### Calculated degree of spin polarisation near the Fermi level and Fermi velocity of crystals of space group P4/mmm that contain cobalt

For 11 crystals of space group P4/mmm that contain cobalt, the table gives degree of spin polarisation near the Fermi level and Fermi velocity as calculated with PBEsol in GPAW 26.7.0. Before these calculations, all structures had been relaxed with PBE.

```
crystal  degree of spin polarisation (%)  mean Fermi velocity (×10⁵ m/s)
CaCoO2                                75                           2.841
Ti2CoCu                                4                           2.274
Fe2CoAu                               68                           2.753
TiAlCo2                               32                           2.778
Al2CoCu                                2                           4.639
FeCo3                                 65                           3.072
CoNi2Pd                               65                           3.036
Co2Cu                                 80                           2.331
Ti2AlCo                                7                           1.796
CoPt                                  65                           3.718
Al2CoRh                               14                           3.353
```

In this table, Fermi velocity and degree of spin polarisation near the Fermi level show no clear relation.